The table below lists the density of states near the Fermi level and work function of 9 films that contain boron, all calculated with WC in SIESTA. The crystal structures were relaxed beforehand with PBEsol.

```
crystal           crystal structure                    film  DOS within 0.2 eV of the Fermi level (states/eV per atom)  work function (eV)
AlB3N4(10-10)                     –  9 Å, Al at the surface                                                      0.131               3.919
LaNi2B2C(100)                I4/mmm                   7.5 Å                                                      0.365               3.648
Sc2Zr3B10(11-20)                  –  8 Å, Sc at the surface                                                      0.386               3.494
ZrB2(11-20)                       –  8 Å, Zr at the surface                                                      0.424               3.766
Zr3Hf2B10(11-20)                  –  8 Å, Hf at the surface                                                      0.441               4.119
Zr3Ti2B10(11-20)                  –  8 Å, Ti at the surface                                                      0.451               4.448
Fe2MoB4(001)                   Immm                   6.3 Å                                                      0.500               4.325
AlMoB(001)                     Cmcm                   7.7 Å                                                      0.500               4.210
CoNi3B2(110)                   Fmm2                   3.6 Å                                                      0.908               4.499
```

On the whole, crystals with a higher density of states near the Fermi level also have a larger work function, though the pattern is not without exceptions. Sc2Zr3B10(11-20) does not fit this tendency: its density of states near the Fermi level is higher than that of AlB3N4(10-10) (0.386 states/eV per atom against 0.131 states/eV per atom), yet its work function is smaller (3.494 eV against 3.919 eV).